**Work function and density of states near the Fermi level for a set of films with (10-10) faces**

We report the work function and density of states near the Fermi level of 13 films with (10-10) faces. The values were obtained from PBEsol calculations in Quantum ESPRESSO.

```
crystal            crystal structure                     film  work function (eV)  DOS within 0.2 eV of the Fermi level (states/eV per atom)
PtRh(10-10)                     R-3m                    5.5 Å                5.28                                                        1.8
Ta3Mo3P2N4(10-10)                  –    7 Å, P at the surface                5.02                                                        0.6
Ni2RuSi6(10-10)                P-3m1                   13.3 Å                4.83                                                        0.3
Ta2WN3(10-10)                  P-62m                   17.9 Å                4.65                                                        0.4
MoC(10-10)                 NiAs type                   10.0 Å                4.57                                                        0.4
NiCuSb2(10-10)                 P-3m1                   14.0 Å                4.53                                                        0.4
AuSn(10-10)                NiAs type                    7.5 Å                4.25                                                        0.6
TaNb3N4(10-10)                     –  10 Å, Ta at the surface                4.16                                                        0.5
ZrOs2(10-10)                P6_3/mmc                    9.0 Å                4.07                                                        1.2
Zr2NbN3(10-10)                 P-3m1                   11.0 Å                3.83                                                        0.5
Sr2Mg(10-10)                       –  11 Å, Mg at the surface                2.95                                                        1.3
LaInPt(10-10)                  P-62m                   13.2 Å                2.93                                                        0.8
CsZrBr3(10-10)              P6_3/mmc                    6.9 Å                2.58                                                        0.5
```

No consistent trend connects the work function with the density of states near the Fermi level in this table. The largest work function in the table belongs to PtRh(10-10), at 5.28 eV, and the smallest work function to CsZrBr3(10-10), at 2.58 eV. The 3 crystals that contain zirconium have a mean work function of 3.49 eV, compared with 4.32 eV for the others.